Listed here are 7 crystals of space group P3m1 with their minimum direct gaps. The values were calculated with PBE, using GPAW 26.7.0. The geometries were taken from an earlier relaxation with PBEsol. Mean atomic masses are derived from the formulae, not from the calculations.

| crystal | minimum direct gap (eV) | mean atomic mass (u) |
|---|---|---|
| AgSbSO | 1.5 | 69.4 |
| Si3SnC4 | 2.7 | 31.4 |
| Mg2Zn3CdS6 | 1.9 | 45.8 |
| GaB3P2N2 | 0.6 | 24.0 |
| Hf3SnO8 | 3.9 | 65.2 |
| NaPTeSe | 0.2 | 65.1 |
| Sc3AlIn2N6 | 1.3 | 39.6 |

- Within this set, knowing the mean atomic mass of a crystal says little about its minimum direct gap.
- No crystal in the table exceeds the minimum direct gap of Hf3SnO8, which is 3.9 eV, and none falls below that of NaPTeSe, which is 0.2 eV.
- Hf3SnO8 and NaPTeSe have almost the same mean atomic mass (65.2 u and 65.1 u), but their minimum direct gaps differ clearly: 3.9 eV against 0.2 eV.

Such calculations leave open whether each of these crystals can be made, and some of them exist only on paper.